Films with (100) faces: mean nearest-neighbour distance and density of states near the Fermi level

The table below lists the mean nearest-neighbour distance and density of states near the Fermi level of 8 films with (100) faces, all calculated with PBE in VASP 6.6.1.

```
crystal,crystal structure,film,mean nearest-neighbour distance (Å),DOS within 0.2 eV of the Fermi level (states/eV per atom)
TaNbN(100),P4/nmm,4.7 Å,2.08,0.796
SnSb(100),P4/mmm,15.5 Å,3.01,0.534
Al3Ag(100),–,"10 Å, Al at the surface",2.79,0.348
ZrGa3(100),I4/mmm,7.8 Å,2.77,0.682
GaAu(100),Pnma,6.2 Å,2.64,0.363
CoNi2Si6(100),Immm,3.8 Å,2.31,0.346
CoRuSi2(100),–,"9 Å, Ru at the surface",2.32,0.503
PdSi(100),–,"11 Å, Si at the surface",2.43,0.409
```

Knowing the mean nearest-neighbour distance of a crystal in this table does not allow a reliable guess at its density of states near the Fermi level. The crystals Al3Ag(100) and ZrGa3(100) have nearly the same mean nearest-neighbour distance (2.79 Å and 2.77 Å), but clearly different values of density of states near the Fermi level (0.348 states/eV per atom and 0.682 states/eV per atom).